**Crystals of space group P2/m that contain sulfur: calculated lattice parameter c, shear modulus and lattice parameter b**

Using CP2K 2026.2 at the rev-vdW-DF2 level, we have calculated the lattice parameter c, shear modulus and lattice parameter b of 7 crystals of space group P2/m that contain sulfur. The results are collected in the table below.

| crystal | c (Å) | shear modulus (GPa) | b (Å) |
|---|---|---|---|
| WSnS4 | 6.6681 | 28 | 3.4842 |
| PtSnS4 | 6.3295 | 29 | 3.6677 |
| PtMoS4 | 6.2218 | 31 | 3.4122 |
| HfNbS4 | 6.0502 | 33 | 3.4742 |
| HfPtSe2S2 | 6.0119 | 21 | 3.6757 |
| TiPtSe2S2 | 5.9683 | 22 | 3.5622 |
| HfPtS4 | 5.8793 | 24 | 3.5979 |

- HfNbS4 shows the highest shear modulus of the set (33 GPa). At the other end lies HfPtSe2S2, with 21 GPa.
- In broad terms, the lattice parameter b tends to be smaller where the shear modulus is higher.
- PtSnS4 and TiPtSe2S2 run counter to this tendency. The shear modulus of PtSnS4 (29 GPa) exceeds that of TiPtSe2S2 (22 GPa), whereas the lattice parameter b of PtSnS4 (3.6677 Å) is larger than that of TiPtSe2S2 (3.5622 Å).